**Computed density of states near the Fermi level and work function of films that contain lithium**

Here we look at 16 films that contain lithium. For each one the table gives density of states near the Fermi level and work function, calculated with PBE using SIESTA. The crystal structures were relaxed beforehand with PBEsol, a different method from the one used for these values.

```
crystal             crystal structure                     film  DOS within 0.2 eV of the Fermi level (states/eV per atom)  work function (eV)
LiC6(10-10)                    P6/mmm                    3.7 Å                                                      0.189                6.21
Na2Li4InSb(10-10)                R-3m                    6.9 Å                                                      0.393                2.67
Li2AgF6(100)                 P4_2/mnm                    7.1 Å                                                      0.435                8.72
LiMnAs(100)                    P4/nmm                    3.8 Å                                                      0.634                3.18
Li3GaIn(11-20)                    R3m                    6.8 Å                                                      0.434                3.53
Li6ZnAg(10-10)                   R-3m                    6.5 Å                                                      0.386                2.31
LiPd2Bi(110)                  Heusler                    9.1 Å                                                      0.449                3.81
Li2Mg3Au(10-10)                 P-3m1                   16.1 Å                                                      0.382                2.66
Sr2LiGe3(010)                    Pnnm                   11.7 Å                                                      0.182                2.05
LiPd2Ge(110)                  Heusler                    6.4 Å                                                      0.442                3.80
Li5Al4(10-10)                   P-3m1                   11.5 Å                                                      0.287                3.09
LiTlGe(10-10)                  P6_3mc                   11.7 Å                                                      0.228                3.88
LiSc2Cu3Si3(10-10)                  –  11 Å, Li at the surface                                                      0.475                3.63
LiGe(001)                    I4_1/amd                   22.9 Å                                                      0.190                3.17
LiInSn(110)              half-Heusler                    7.1 Å                                                      0.209                3.90
LiMg2(10-10)                    P-3m1                   10.9 Å                                                      0.466                2.96
```

The highest density of states near the Fermi level in this set belongs to LiMnAs(100), and the lowest density of states near the Fermi level belongs to Sr2LiGe3(010). Their values are 0.634 states/eV per atom and 0.182 states/eV per atom. We find no clear trend connecting work function and density of states near the Fermi level for these crystals. Although LiMnAs(100) and LiGe(001) agree closely in work function (3.18 eV against 3.17 eV), they differ clearly in density of states near the Fermi level. The values are 0.634 states/eV per atom and 0.190 states/eV per atom.